Below are maximum atomic spin moment and gap between filled and empty levels of 6 point defects in crystals that contain indium. All values were calculated with r2SCAN using GPAW.

| crystal | crystal structure | defect | max. spin moment of an atom (μB) | gap between filled and empty levels (eV) |
|---|---|---|---|---|
| InN | wurtzite | Si-doped, cell of 36 atoms | 0.169 | 0.00 |
| Sc2InN3 | C2/m | 8.33% C | 0.171 | 0.00 |
| AlIn3N4 | Pm | C-doped, cell of 32 atoms | 0.183 | 0.11 |
| InAlN2 | P3m1 | 12.5% C | 0.198 | 0.00 |
| Al3InO6 | R3 | Al vacancy (site 2 of 3), cell of 39 atoms | 0.384 | 0.09 |
| InP | zinc blende | Ta-doped, cell of 32 atoms | 1.061 | 0.29 |

A larger maximum atomic spin moment tends to go with a larger gap between filled and empty levels in this set. Compare InAlN2 with 12.5% C with C-doped AlIn3N4: maximum atomic spin moment 0.198 μB and 0.183 μB, gap between filled and empty levels 0.00 eV and 0.11 eV. Here the larger maximum atomic spin moment comes with the smaller gap between filled and empty levels.